Computed surface energy, band gap and density of states near the Fermi level for films that contain oxygen

The following table holds surface energy, band gap and density of states near the Fermi level of 10 films that contain oxygen, as computed with LDA in SIESTA 5.4.2.

<table>
<tr><th>crystal</th><th>crystal structure</th><th>film</th><th>surface energy (J/m²)</th><th>band gap (eV)</th><th>DOS within 0.2 eV of the Fermi level (states/eV per atom)</th></tr>
<tr><td>NbO(110)</td><td>Pm-3m</td><td>9.9 Å</td><td>3.08</td><td>0.00</td><td>0.60</td></tr>
<tr><td>TiNbO4(010)</td><td>Cmmm</td><td>13.4 Å</td><td>0.86</td><td>0.00</td><td>0.53</td></tr>
<tr><td>Ba2IrO4(001)</td><td>I4/mmm</td><td>6.5 Å</td><td>0.68</td><td>0.00</td><td>0.49</td></tr>
<tr><td>TiO(10-10)</td><td>P-62m</td><td>15.6 Å</td><td>2.58</td><td>0.00</td><td>0.44</td></tr>
<tr><td>TiVO4(010)</td><td>Cmmm</td><td>12.9 Å</td><td>0.72</td><td>0.00</td><td>0.39</td></tr>
<tr><td>VO2(001)</td><td>P4_2/mnm</td><td>5.6 Å</td><td>1.67</td><td>0.00</td><td>0.64</td></tr>
<tr><td>IrRuO4(100)</td><td>P-42_1m</td><td>4.5 Å</td><td>2.48</td><td>0.00</td><td>0.91</td></tr>
<tr><td>WO2(100)</td><td>rutile</td><td>4.9 Å</td><td>2.48</td><td>0.00</td><td>0.52</td></tr>
<tr><td>CuO(101)</td><td>P4_2/mmc</td><td>7.6 Å</td><td>1.15</td><td>0.00</td><td>0.67</td></tr>
<tr><td>NbWO4(100)</td><td>Cmmm</td><td>10.4 Å</td><td>2.01</td><td>0.00</td><td>0.48</td></tr>
</table>

The density of states near the Fermi level and the surface energy vary here without any clear connection. Among these crystals, NbO(110) shows the highest surface energy (3.08 J/m²), while Ba2IrO4(001) shows the lowest (0.68 J/m²).